### Films that contain chlorine: electron affinity, minimum direct gap and ionisation energy

I ran PBE0@PBE calculations in GPAW 26.7.0 for 13 films that contain chlorine, and the table collects the resulting electron affinity, minimum direct gap and ionisation energy. For the structures themselves, a relaxation with r2SCAN was done first, and these calculations start from it.

| crystal | crystal structure | film | electron affinity (eV) | minimum direct gap (eV) | ionisation energy (eV) |
|---|---|---|---|---|---|
| AgCl(001) | rock salt | 13.6 Å | 3.784 | 4.7 | 7.0 |
| RbK2Cl3(010) | Immm | 6.4 Å | 0.730 | 6.8 | 7.5 |
| KClO3(010) | P2_1/m | 8.4 Å | 0.635 | 7.7 | 8.1 |
| Rb2SnCl6(111) | Fm-3m | 5.8 Å | 3.253 | 5.1 | 8.3 |
| Cs2TeCl6(111) | Fm-3m | 12.0 Å | 2.680 | 4.4 | 6.9 |
| NaCl(001) | rock salt | 14.0 Å | 0.972 | 7.2 | 8.1 |
| BaClF(100) | P4/nmm | 10.9 Å | 0.648 | 6.8 | 7.4 |
| Na3BrCl2(110) | I4/mmm | 11.4 Å | 1.181 | 6.7 | 7.8 |
| BaCl2(001) | Pnma | 18.7 Å | 0.840 | 7.1 | 8.0 |
| CsClO4(001) | F-43m | 8.1 Å | 0.712 | 8.1 | 8.8 |
| KCl(110) | CsCl type | 13.2 Å | 0.691 | 6.3 | 7.0 |
| Li3ICl2(110) | I4/mmm | 13.7 Å | 0.938 | 6.6 | 7.3 |
| Ba2TlPCl2(11-20) | P-6m2 | 6.7 Å | 1.914 | 1.5 | 3.4 |

Of all the entries, CsClO4(001) comes out with the highest ionisation energy (8.8 eV) and Ba2TlPCl2(11-20) with the lowest (3.4 eV). Crystals with a higher ionisation energy tend to have a larger minimum direct gap as well, though this is a tendency rather than a strict rule. An example that does not fit is Rb2SnCl6(111) against RbK2Cl3(010): 8.3 eV against 7.5 eV in ionisation energy, but 5.1 eV against 6.8 eV in minimum direct gap, so the minimum direct gap of Rb2SnCl6(111) is smaller.